This table gives the band gap, surface energy and ionisation energy of 6 films with (100) faces. All values were calculated with PBE using GPAW.

| crystal | crystal structure | film | band gap (eV) | surface energy (J/m²) | ionisation energy (eV) |
|---|---|---|---|---|---|
| MgO(100) | P4_2/mnm | 13.9 Å | 2.966 | 0.936 | 5.5 |
| AlIn4P5(100) | Imm2 | 4.1 Å | 1.911 | 0.512 | 5.6 |
| SrClF(100) | P4/nmm | 8.3 Å | 5.103 | 0.401 | 6.6 |
| Si2GeN4(100) | P2_1/m | 13.5 Å | 0.973 | 2.038 | 6.8 |
| KMgSb(100) | P4/nmm | 19.4 Å | 1.033 | 0.416 | 3.6 |
| YInN2(100) | P4/nmm | 3.4 Å | 0.718 | 1.292 | 4.1 |

- Crystals with a higher surface energy tend to have a smaller band gap, although the trend is not without exceptions.
- For MgO(100) and KMgSb(100), the trend is reversed: MgO(100) has the higher surface energy of the two (0.936 J/m² and 0.416 J/m²), but the band gap of MgO(100) (2.966 eV) is larger than that of KMgSb(100) (1.033 eV).
- The band gap ranges from 0.718 eV for YInN2(100) to 5.103 eV for SrClF(100).